This table contains calculated values of mean nearest-neighbour distance, density of states near the Fermi level and surface energy for 15 films with (11-20) faces. The calculations used PBE and were carried out in VASP 6.6.1.

```
crystal            crystal structure    film  mean nearest-neighbour distance (Å)  DOS within 0.2 eV of the Fermi level (states/eV per atom)  surface energy (J/m²)
Ru(11-20)                        hcp   5.4 Å                                 2.54                                                       1.60                    3.3
CuRh(11-20)                  WC type   4.0 Å                                 2.48                                                       1.38                    1.9
Co2NiSiGe(11-20)               P-6m2   5.7 Å                                 2.34                                                       1.22                    1.7
NaSn2As2(11-20)                 R-3m   6.1 Å                                 2.74                                                       0.89                    0.5
MoN(11-20)                   WC type   7.2 Å                                 2.12                                                       0.68                    1.9
ZrMoN2(11-20)                  P-6m2   9.0 Å                                 2.12                                                       0.67                    1.4
ZrWC(11-20)                     P3m1   4.7 Å                                 2.10                                                       0.62                    2.5
InNiCu(11-20)                   P3m1   4.2 Å                                 2.57                                                       0.59                    0.9
VB2(11-20)                    P6/mmm   4.5 Å                                 1.90                                                       0.51                    3.3
InAg(11-20)                     P3m1   4.9 Å                                 2.85                                                       0.47                    0.5
TaWCO(11-20)                    P3m1   9.1 Å                                 1.98                                                       0.36                    0.8
AlAg(11-20)                  WC type   5.9 Å                                 2.67                                                       0.35                    0.8
Cd2AgAuSb2(11-20)                R3m   9.4 Å                                 2.84                                                       0.35                    0.4
SrAu2(11-20)                  P6/mmm   9.6 Å                                 2.94                                                       0.32                    0.7
Bi(11-20)                       R-3m  13.7 Å                                 3.06                                                       0.31                    0.4
```

The largest value of density of states near the Fermi level is found for Ru(11-20), the smallest for Bi(11-20). The two values are 1.60 states/eV per atom and 0.31 states/eV per atom. The data show a tendency for a higher density of states near the Fermi level to go with a higher surface energy.

Compare NaSn2As2(11-20) (density of states near the Fermi level 0.89 states/eV per atom, surface energy 0.5 J/m²) with VB2(11-20) (density of states near the Fermi level 0.51 states/eV per atom, surface energy 3.3 J/m²). Here the crystal with the higher density of states near the Fermi level has the lower surface energy. Co2NiSiGe(11-20) and ZrWC(11-20) also run counter to the tendency. Of the two, Co2NiSiGe(11-20) has the higher density of states near the Fermi level (1.22 states/eV per atom versus 0.62 states/eV per atom), while its surface energy is lower (1.7 J/m² versus 2.5 J/m²). Mean density of states near the Fermi level: 0.39 states/eV per atom for the 3 crystals that contain silver, 0.76 states/eV per atom for the remaining crystals.